**Defect formation energy and density of states near the Fermi level of boron interstitials**

Listed here are 6 boron interstitials, each with its defect formation energy and density of states near the Fermi level as calculated in Quantum ESPRESSO at the PBE level.

```
crystal  crystal structure                                                                    defect  defect formation energy (eV)  DOS within 0.4 eV of the Fermi level (states/eV per atom)
W3MoN4                P3m1                                          B interstitial, cell of 33 atoms                          0.59                                                       0.58
MgRh             CsCl type                                          B interstitial, cell of 33 atoms                          0.06                                                       0.54
Ni3Si           Cu3Au type                                          B interstitial, cell of 33 atoms                          1.07                                                       0.48
PtSb             NiAs type                                          B interstitial, cell of 33 atoms                          2.46                                                       0.46
YB2                 P6/mmm  B interstitial, −1% biaxial strain in the (0001) plane, cell of 37 atoms                          3.07                                                       0.31
Hf3TiC4               R-3m                                          B interstitial, cell of 33 atoms                          2.89                                                       0.18
```

The highest defect formation energy in the table belongs to the B interstitial in YB2 (3.07 eV), and the lowest to the B interstitial in MgRh (0.06 eV). Sorting the table by density of states near the Fermi level shows the defect formation energy mostly falling, so crystals with a higher density of states near the Fermi level usually have a lower defect formation energy. The tendency does not hold for the B interstitial in W3MoN4 and the B interstitial in MgRh. Although the density of states near the Fermi level of the B interstitial in W3MoN4 is higher (0.58 states/eV per atom against 0.54 states/eV per atom), its defect formation energy is higher than that of the B interstitial in MgRh (0.59 eV against 0.06 eV). The defect energies are for neutral defects, with the atoms exchanged with the pure elements.